### Maximum atomic spin moment and surface energy of films with (311) faces

Each of the 7 films with (311) faces in the table was calculated with PBEsol using VASP, and the columns give their maximum atomic spin moment and surface energy.

| crystal | crystal structure | film | max. spin moment of an atom (μB) | surface energy (J/m²) |
|---|---|---|---|---|
| Ni(311) | fcc | 9.4 Å | 0.7 | 2.70 |
| Co(311) | fcc | 10.4 Å | 1.8 | 2.98 |
| MnNi3(311) | Cu3Au type | 5.3 Å | 3.8 | 2.79 |
| Co3Rh(311) | Cu3Au type | 6.5 Å | 1.9 | 2.74 |
| FeNi3(311) | Cu3Au type | 4.2 Å | 3.0 | 2.74 |
| AlNi3(311) | Cu3Au type | 6.4 Å | 0.3 | 2.62 |
| MoO2(311) | fluorite | 8.9 Å | 1.7 | 2.00 |

If the crystals are compared in pairs, the one with the larger maximum atomic spin moment mostly has the higher surface energy too. FeNi3(311) and Co(311) go against this trend. FeNi3(311) has the larger maximum atomic spin moment of the two (3.0 μB against 1.8 μB), yet its surface energy, 2.74 J/m², is lower than that of Co(311), 2.98 J/m². The maximum atomic spin moment ranges from 0.3 μB for AlNi3(311) to 3.8 μB for MnNi3(311).